This table lists the minimum optical phonon frequency and volume per atom of 11 crystals that contain molybdenum. All values were calculated with rev-vdW-DF2 in CP2K.

\begin{tabular}{lrr}
\hline
crystal & min. optical phonon at Γ (cm⁻¹) & volume per atom (Å³) \\
\hline
PtMoSe4 (C2/m) & -60 & 21.6 \\
WMoTe3Se (P3m1) & 21 & 25.2 \\
W3MoTe8 (Imm2) & 19 & 26.5 \\
RuMo (WC type) & 134 & 14.7 \\
PtMoS4 (P2/m) & -79 & 18.6 \\
MoSe2 (P6\_3/mmc) & 24 & 20.9 \\
Pt2Mo (I4/mmm) & 92 & 15.6 \\
MoAs (I4\_1md) & 120 & 16.6 \\
Ti2PtMo (Heusler) & 182 & 15.3 \\
MoB (Cmcm) & 191 & 10.4 \\
WMo3Te8 (Imm2) & 22 & 26.5 \\
\hline
\end{tabular}

In this set, MoB has the highest minimum optical phonon frequency: 191 cm⁻¹. PtMoS4 lies at the other end, with -79 cm⁻¹. The minimum optical phonon frequency and the volume per atom tend to move in opposite directions in this table. A crystal with a higher minimum optical phonon frequency will most often have a smaller volume per atom. A few may break the pattern. The trend does not hold for every pair. Compare WMo3Te8 with PtMoS4. The minimum optical phonon frequency of WMo3Te8 is 22 cm⁻¹, that of PtMoS4 is -79 cm⁻¹. But the volume per atom of WMo3Te8 is larger, at 26.5 Å³ against 18.6 Å³. In this table, 3 crystals contain selenium. Their mean minimum optical phonon frequency is -5 cm⁻¹. The remaining crystals average 85 cm⁻¹.

If a phonon frequency here is negative, treat it as imaginary. Imaginary frequencies show that the structure cannot stay stable in the form given.